**Calculated minimum optical phonon frequency, transverse speed of sound, maximum zone-centre phonon frequency without LO shift and formation energy of crystals of three elements**

Using UPET 0.3.1 at the PET-OMAD-S level, we calculated the minimum optical phonon frequency, transverse speed of sound, maximum zone-centre phonon frequency without LO shift and formation energy of 14 crystals of three elements. The table summarizes the results.

| crystal | structure | min. optical phonon at Γ (cm⁻¹) | transverse speed of sound (km/s) | max. phonon at Γ, no LO shift (cm⁻¹) | formation energy (eV/atom) |
|---|---|---|---|---|---|
| RbLiH2 | P4/mmm | -532.8 | 2.42 | 906.69 | -0.028 |
| Zr4Pt7Ge6 | Im-3m | -42.4 | 1.81 | 247.03 | -0.791 |
| AgInTe2 | R3m | 24.7 | 1.33 | 185.89 | -0.162 |
| Si7Ge8Sn | P-4m2 | 40.0 | 3.11 | 396.00 | 0.031 |
| Pt6BiSb | I4mm | 44.2 | 1.52 | 162.67 | -0.113 |
| GeSn6C5 | Pmm2 | 64.7 | 3.12 | 634.17 | 0.724 |
| Sc4In3N7 | R3m | 65.9 | 4.28 | 631.52 | -1.109 |
| Y3Mg2Zn | P-3m1 | 69.4 | 2.36 | 238.87 | -0.164 |
| Ta3NbC4 | Pmmm | 81.0 | 3.40 | 661.24 | -0.676 |
| TaNbN | P4/nmm | 97.6 | 2.79 | 584.53 | -0.865 |
| TiPtSi2 | Pmn2_1 | 99.0 | 2.56 | 383.46 | -0.649 |
| Hf4Ti3N7 | C2/m | 110.5 | 3.78 | 641.18 | -1.931 |
| ZrHfN2 | P-6m2 | 151.5 | 3.73 | 635.56 | -1.927 |
| Mo2SbAs | P-6m2 | 151.9 | 3.03 | 283.83 | -0.055 |

Sc4In3N7 has the highest transverse speed of sound in the table at 4.28 km/s, while AgInTe2 has the lowest at 1.33 km/s. Crystals with a higher transverse speed of sound tend to have a higher maximum zone-centre phonon frequency without LO shift as well. Sc4In3N7 departs from this trend: its transverse speed of sound of 4.28 km/s exceeds the 2.42 km/s of RbLiH2, yet its maximum zone-centre phonon frequency without LO shift of 631.52 cm⁻¹ is lower than the 906.69 cm⁻¹ of RbLiH2.

Imaginary phonon frequencies are listed as negative values. Their presence means the structure is not stable in this form.